This brief covers 6 sheets that contain oxygen. The effective electron mass, energy above the bulk and layer spacing in the table come from my PBE+D3(BJ) calculations in Quantum ESPRESSO 7.5.

| crystal | form | electron mass (mₑ) | energy above the bulk (J/m²) | layer spacing (Å) |
|---|---|---|---|---|
| Hg2GeO4 | 2 layers | 0.664 | 0.670 | 3.207 |
| MgH2O2 | 3 layers | 0.833 | 0.621 | 4.608 |
| CaH2O2 | 2 layers | 0.781 | 0.523 | 4.777 |
| PbO | 3 layers | 0.318 | 0.416 | 5.906 |
| Ge2CO2 | 2 layers | 0.306 | 0.381 | 6.289 |
| InClO | 2 layers | 0.341 | 0.212 | 8.111 |

Sorted by energy above the bulk, the crystals stand in exactly the reverse order of that by layer spacing, without exception. The energy above the bulk is highest for Hg2GeO4 and lowest for InClO, at 0.670 J/m² and 0.212 J/m² respectively.